**Longitudinal speed of sound and elastic constant C44 for a set of crystals of space group P4/mmm**

For this part of the work we calculated the longitudinal speed of sound and elastic constant C44 of 7 crystals of space group P4/mmm, using PBEsol as implemented in the unnamed plane-wave code, and the results are collected in the table below.

| crystal | longitudinal speed of sound (km/s) | C44 (GPa) |
|---|---|---|
| MgZr2IN3 | 5.7 | 24.02 |
| BaHf2PbO6 | 5.7 | 77.45 |
| TaAl2Rh | 5.5 | 115.59 |
| Hf2AlCu | 4.3 | 79.49 |
| BaSrAsCl | 3.9 | 13.37 |
| Cs2AuPBr6 | 3.0 | 8.97 |
| Cs2PtI4 | 1.8 | 5.98 |

The elastic constant C44 ranges from 5.98 GPa for Cs2PtI4 up to 115.59 GPa for TaAl2Rh. As the longitudinal speed of sound becomes higher, the elastic constant C44 generally becomes higher as well, though a few crystals may depart from this pattern. This tendency does not hold everywhere. MgZr2IN3 has a higher longitudinal speed of sound than Hf2AlCu (5.7 km/s against 4.3 km/s), yet its elastic constant C44 of 24.02 GPa is lower than the 79.49 GPa of Hf2AlCu.

The calculations do not establish that all of these crystals can be made, and some of them are purely hypothetical.